### Outward shift of the neighbours and defect formation energy of point defects in crystals that contain gallium

We calculated the outward shift of the neighbours and defect formation energy of 18 point defects in crystals that contain gallium. The method was PET-OMAD-S, and the runs were done in UPET 0.3.1.

```
crystal,crystal structure,defect,mean outward shift of neighbours (Å),defect formation energy (eV)
HfTiGa4,I-4m2,"Hf vacancy, cell of 23 atoms",-0.1,2.141
Ga2In2As3P,P3m1,"In vacancy (next to 4 As), cell of 31 atoms",-0.4,2.723
Ga3SbAsP,P3m1,"As vacancy, cell of 23 atoms",-0.5,2.583
Ga3Bi2As,Imm2,"Bi-on-Ga antisite (next to 2 As and 2 Bi), cell of 30 atoms",0.3,0.885
Al2GaSb2As,Imm2,"Al vacancy, cell of 29 atoms",-0.4,2.404
Al2Ga4As3P3,Pm,"Ga-on-Al antisite (site 2 of 2), cell of 24 atoms",0.0,0.301
AlGaPN,Pmm2,"N vacancy, cell of 31 atoms",0.1,2.574
Al3GaPN3,P3m1,"P-on-Al antisite (next to 1 N), cell of 32 atoms",0.8,0.782
Ti4AlGaC2,P-6m2,"Ti-on-Ga antisite, cell of 32 atoms",0.0,1.286
Ta4GaSe8,F-43m,"Se vacancy (3-fold site), cell of 25 atoms",-0.1,3.499
Al2Ga2AsP3,Pm,"Al-on-Ga antisite (site 4 of 4), cell of 32 atoms",0.0,-0.262
Al3Ga3PN5,P3m1,"N vacancy (site 5 of 5), cell of 35 atoms",-0.1,3.031
AlGa2As2P,I-4m2,"Al vacancy, cell of 29 atoms",-0.3,3.503
GaIn3P4,Amm2,"P vacancy (next to 1 Ga and 3 In), cell of 31 atoms",-0.1,2.071
Ti2GaC,P6_3/mmc,"Ga vacancy, cell of 31 atoms",0.0,2.576
AlGa3As2N2,Cmm2,"N vacancy, cell of 31 atoms",0.0,1.754
Al4GaSb5,Imm2,"Sb-on-Ga antisite, cell of 50 atoms",0.2,1.074
AlGaSbP,R3m,"Ga-on-P antisite, cell of 28 atoms",0.0,1.666
```

The Al vacancy in AlGa2As2P has the highest defect formation energy here, 3.503 eV. The Al-on-Ga antisite in Al2Ga2AsP3 has the lowest, −0.262 eV. The outward shift of the neighbours and the defect formation energy tend to go opposite ways. A larger outward shift of the neighbours usually comes with a lower defect formation energy. There can be exceptions. Compare the Se vacancy in Ta4GaSe8 with the Al vacancy in Al2GaSb2As. The outward shift of the neighbours is −0.1 Å for the Se vacancy in Ta4GaSe8 and −0.4 Å for the Al vacancy in Al2GaSb2As. The defect formation energy is 3.499 eV for the Se vacancy in Ta4GaSe8 and 2.404 eV for the Al vacancy in Al2GaSb2As. So here the trend breaks, since the defect formation energy of the Se vacancy in Ta4GaSe8 is higher. All defects are taken as neutral. The energies refer to atoms exchanged with the pure elements.